Crystals that contain scandium: effective hole mass, effective electron mass and band gap

This entry holds the effective hole mass, effective electron mass and band gap of 6 crystals that contain scandium, as calculated with rev-vdW-DF2 in VASP 6.6.1. Before these calculations, all structures were relaxed with PBEsol.

```
crystal        structure  hole mass (mₑ)  electron mass (mₑ)  band gap (eV)
La2ScAlO6         P4/mmm           0.758                0.63            3.0
Lu4ScAl2GaO12         R3           1.775                0.45            3.9
ScInN2              Pmmn           0.579                0.87            1.8
ScIn5N6               Cm           0.251                0.09            0.5
Sc2GaInO6          P-3m1           0.708                0.30            2.2
ScInN2               R3m           0.950                0.21            1.3
```

Broadly, a larger band gap comes with a larger effective hole mass in this table, although the pattern is not strict. Compare Sc2GaInO6 and ScInN2 (R3m): band gap 2.2 eV and 1.3 eV, effective hole mass 0.708 mₑ and 0.950 mₑ. Here the crystal with the larger band gap has the smaller effective hole mass, against the trend.